**Computed maximum gap near the Fermi level, substitution energy and change in volume per atom of selected boron-doped crystals**

We calculated the maximum gap near the Fermi level, substitution energy and change in volume per atom of 8 boron-doped crystals with PBEsol in VASP, and the table summarizes the results.

```json
[
  {"crystal": "GeO2", "crystal structure": "P3_121", "defect": "B-doped, cell of 27 atoms", "max. gap near the Fermi level (eV)": 3.10, "substitution energy (eV)": 0.7, "change in volume (%)": -4.78},
  {"crystal": "Ge3N4", "crystal structure": "I-43d", "defect": "B-doped, cell of 28 atoms", "max. gap near the Fermi level (eV)": 1.87, "substitution energy (eV)": 0.2, "change in volume (%)": -3.72},
  {"crystal": "SiO2", "crystal structure": "C2/c", "defect": "B-doped, cell of 24 atoms", "max. gap near the Fermi level (eV)": 5.42, "substitution energy (eV)": 4.2, "change in volume (%)": -3.39},
  {"crystal": "SiGe", "crystal structure": "zinc blende", "defect": "B-doped, cell of 32 atoms", "max. gap near the Fermi level (eV)": 0.40, "substitution energy (eV)": 0.8, "change in volume (%)": -2.71},
  {"crystal": "Si3N4", "crystal structure": "P6_3/m", "defect": "B-doped, cell of 28 atoms", "max. gap near the Fermi level (eV)": 4.08, "substitution energy (eV)": 2.7, "change in volume (%)": -2.49},
  {"crystal": "Mg2SiGeN4", "crystal structure": "P2_1", "defect": "B-doped, cell of 32 atoms", "max. gap near the Fermi level (eV)": 3.10, "substitution energy (eV)": 3.7, "change in volume (%)": -2.00},
  {"crystal": "C", "crystal structure": "diamond", "defect": "B-doped, cell of 54 atoms", "max. gap near the Fermi level (eV)": 3.80, "substitution energy (eV)": 1.3, "change in volume (%)": 0.58},
  {"crystal": "Mg2TiSiO6", "crystal structure": "R3", "defect": "B-doped, cell of 40 atoms", "max. gap near the Fermi level (eV)": 3.37, "substitution energy (eV)": 3.8, "change in volume (%)": 1.93}
]
```

The maximum gap near the Fermi level is largest for B-doped SiO2 (5.42 eV) and smallest for B-doped SiGe (0.40 eV). Crystals with a higher substitution energy mostly have a larger maximum gap near the Fermi level as well, though this is a tendency and not a strict rule. Compare B-doped Mg2SiGeN4 with B-doped C. Although B-doped Mg2SiGeN4 has the higher substitution energy (3.7 eV versus 1.3 eV), its maximum gap near the Fermi level of 3.10 eV is smaller than the 3.80 eV of B-doped C. The 4 crystals that contain germanium have a mean maximum gap near the Fermi level of 2.12 eV, compared with 4.17 eV for the others.